Calculations with PBEsol in GPAW gave the Fermi velocity, Young's modulus, net spin moment per atom and degree of spin polarisation near the Fermi level shown here for 6 crystals of the CsCl type.

| crystal | mean Fermi velocity (×10⁵ m/s) | Young's modulus (GPa) | net moment per atom (μB) | degree of spin polarisation (%) |
|---|---|---|---|---|
| ZrV | 3.514 | 81.30 | 0.97 | 13.88 |
| HfV | 3.276 | 74.38 | 0.96 | 16.68 |
| CePt | 1.804 | 41.79 | 0.38 | 56.16 |
| HfMn | 3.639 | 185.63 | 0.36 | 68.11 |
| GaFe | 2.797 | 230.03 | 0.35 | 73.99 |
| ZnCo | 2.106 | 185.64 | 0.31 | 80.32 |

A larger net spin moment per atom mostly goes with a lower Young's modulus in this set. The tendency does not hold in every case. Compare ZrV and CePt: the former has the larger net spin moment per atom (0.97 μB against 0.38 μB), but its Young's modulus is higher (81.30 GPa against 41.79 GPa). The Young's modulus is highest for GaFe (230.03 GPa) and lowest for CePt (41.79 GPa).